## Computed values for crystals of space group P-3m1 that contain tin: mean nearest-neighbour distance, density and formation energy

The following data cover 15 crystals of space group P-3m1 that contain tin. Their mean nearest-neighbour distance, density and formation energy were calculated with PET-OMat-S, using UPET 0.3.1.

| crystal | mean nearest-neighbour distance (Å) | density (g/cm³) | formation energy (eV/atom) |
|---|---|---|---|
| ZnSnTe2 | 3.012 | 6.454 | -0.227 |
| AlFe2Sn | 2.517 | 7.824 | 0.010 |
| NiAuSn2 | 2.653 | 10.156 | -0.233 |
| Cr4Sn2CN | 2.214 | 7.546 | -0.080 |
| Zn4HgSnS6 | 2.567 | 5.660 | -0.371 |
| NiAgSn2 | 2.657 | 8.203 | -0.109 |
| MnCo2RuSn2 | 2.617 | 9.576 | -0.060 |
| Eu4HgSnS6 | 2.910 | 6.101 | -1.493 |
| SrMg2SnH8 | 1.919 | 2.194 | 0.062 |
| Hf3SnC2 | 2.068 | 10.234 | 0.118 |
| CaSn2Sb2 | 3.145 | 5.384 | -0.256 |
| SiSn | 2.565 | 4.422 | 0.251 |
| GeSn2Se3 | 2.942 | 5.814 | -0.354 |
| NiCuSn2 | 2.583 | 8.180 | -0.143 |
| Ge2Sn | 2.551 | 5.210 | 0.041 |

Where the mean nearest-neighbour distance is larger, the formation energy is generally lower. One departure from the tendency involves ZnSnTe2 and Zn4HgSnS6. Although ZnSnTe2 has the larger mean nearest-neighbour distance of the two, at 3.012 Å against 2.567 Å, its formation energy of -0.227 eV/atom is higher than the -0.371 eV/atom of Zn4HgSnS6. The comparison of CaSn2Sb2 with Eu4HgSnS6 gives a further exception. The mean nearest-neighbour distance is 3.145 Å for CaSn2Sb2 and 2.910 Å for Eu4HgSnS6, so CaSn2Sb2 has the larger mean nearest-neighbour distance, yet its formation energy of -0.256 eV/atom is higher than the value of -1.493 eV/atom for Eu4HgSnS6. With mean nearest-neighbour distances of 2.910 Å and 2.942 Å, Eu4HgSnS6 and GeSn2Se3 are hardly distinguishable by mean nearest-neighbour distance, yet the formation energy is -1.493 eV/atom for the one and -0.354 eV/atom for the other.